# Calculated elastic constant C44, Young's modulus and mean nearest-neighbour distance of crystals of space group Pm-3m that contain sulfur

All entries in the table below, the elastic constant C44, Young's modulus and mean nearest-neighbour distance of 6 crystals of space group Pm-3m that contain sulfur, are results of calculations with PET-OMAD-S performed in UPET.

| crystal | C44 (GPa) | Young's modulus (GPa) | mean nearest-neighbour distance (Å) |
|---|---|---|---|
| SrCa3S | 13.90 | 31 | 3.0528 |
| Na3SI | 7.95 | 30 | 2.8474 |
| Ca3SnS | 19.57 | 69 | 2.8398 |
| Ca3GeS | 16.74 | 67 | 2.8119 |
| Ca3SiS | 19.53 | 76 | 2.8049 |
| S | 12.72 | 55 | 2.5322 |

As a rule, crystals with a higher Young's modulus also tend to have a higher elastic constant C44, though the tendency is not strict. The tendency breaks down for Ca3SiS and Ca3SnS: Ca3SiS has the higher Young's modulus of the two (76 GPa against 69 GPa), yet its elastic constant C44 (19.53 GPa) is lower than that of Ca3SnS (19.57 GPa). The Young's modulus spans a range from 30 GPa for Na3SI to 76 GPa for Ca3SiS. No simple group trend appears in Ca3SiS 76 GPa, Ca3GeS 67 GPa, Ca3SnS 69 GPa: as one element moves down its group, the Young's modulus does not change monotonically.